Point defects in crystals that contain aluminium: maximum atomic spin moment and maximum gap near the Fermi level from calculation

Listed here are 9 point defects in crystals that contain aluminium together with their maximum atomic spin moment and maximum gap near the Fermi level, which were obtained from LDA calculations in GPAW. Before these calculations, the structures had been relaxed with PBEsol.

```
crystal  crystal structure                                                                       defect  max. spin moment of an atom (μB)  max. gap near the Fermi level (eV)
AlCl3                    –                                                              4.17% Se, sheet                              0.37                               3.977
AlPO4                  I-4            Pb-doped, −1% biaxial strain in the (001) plane, cell of 48 atoms                              0.20                               3.909
AlGaO3                 R-3                                                   Hg-doped, cell of 40 atoms                              0.18                               2.891
LiAlO2            P4_12_12                                                   Sn-doped, cell of 32 atoms                              0.17                               2.878
Al2O3                 C2/m                                                                      16.7% N                              0.27                               2.786
GaAlN2              Pmn2_1                                                    C-doped, cell of 32 atoms                              0.17                               2.621
GaAl3N4               C222        Ga vacancy, −2.4% biaxial strain in the (110) plane, cell of 31 atoms                              0.24                               2.116
Al2AsP                 R3m                          Al vacancy (next to 1 As and 3 P), cell of 27 atoms                              0.07                               1.239
VAlSe4                 I-4  V-on-Al antisite, +1.2% biaxial strain in the (001) plane, cell of 30 atoms                              0.82                               0.304
```

Of all entries, the V-on-Al antisite in VAlSe4 has the smallest maximum gap near the Fermi level at 0.304 eV, whereas AlCl3 with 4.17% Se reaches 3.977 eV, the largest maximum gap near the Fermi level listed. No clear relation between the maximum gap near the Fermi level and the maximum atomic spin moment is apparent in this table. A mean maximum gap near the Fermi level of 3.116 eV is found for the 4 entries that contain oxygen, while the remaining entries give 2.051 eV.